Using LAMMPS, rigid-ion Morse calculations were carried out for 11 crystals that contain silicon. The table holds their calculated density and Young's modulus.

\begin{tabular}{lrrr}
\hline
crystal & structure & density (g/cm³) & Young's modulus (GPa) \\
\hline
SiGeSn2O8 & P2\_1 & 6.232 & 338.83 \\
SiGe2SnO8 & Cmmm & 5.966 & 376.84 \\
Sr2SiGeO6 & P4/mmm & 5.702 & 254.61 \\
SnSiO4 & Pnc2 & 5.543 & 265.94 \\
TiZnNi3SiO8 & R3m & 5.263 & 224.58 \\
ZnSiO3 & C2/m & 4.900 & 219.65 \\
Si3GeO8 & P2/m & 4.581 & 375.46 \\
Mg2TiSiO6 & R-3 & 3.697 & 204.95 \\
TiSiSnO6 & P1 & 3.523 & 85.52 \\
TiSi2SnO8 & P-4m2 & 2.285 & 71.91 \\
Si3Ge2O10 & Imm2 & 1.811 & 68.30 \\
\hline
\end{tabular}

SiGe2SnO8 had the highest Young's modulus, at 376.84 GPa, and Si3Ge2O10 the lowest, at 68.30 GPa. Crystals with a higher Young's modulus mostly had a higher density as well. Si3GeO8 and Sr2SiGeO6 went against this tendency. Si3GeO8 had the higher Young's modulus (375.46 GPa against 254.61 GPa), yet its density (4.581 g/cm³) was lower than that of Sr2SiGeO6 (5.702 g/cm³). The 4 crystals that contain titanium had a mean Young's modulus of 146.74 GPa. The others had a mean of 271.38 GPa.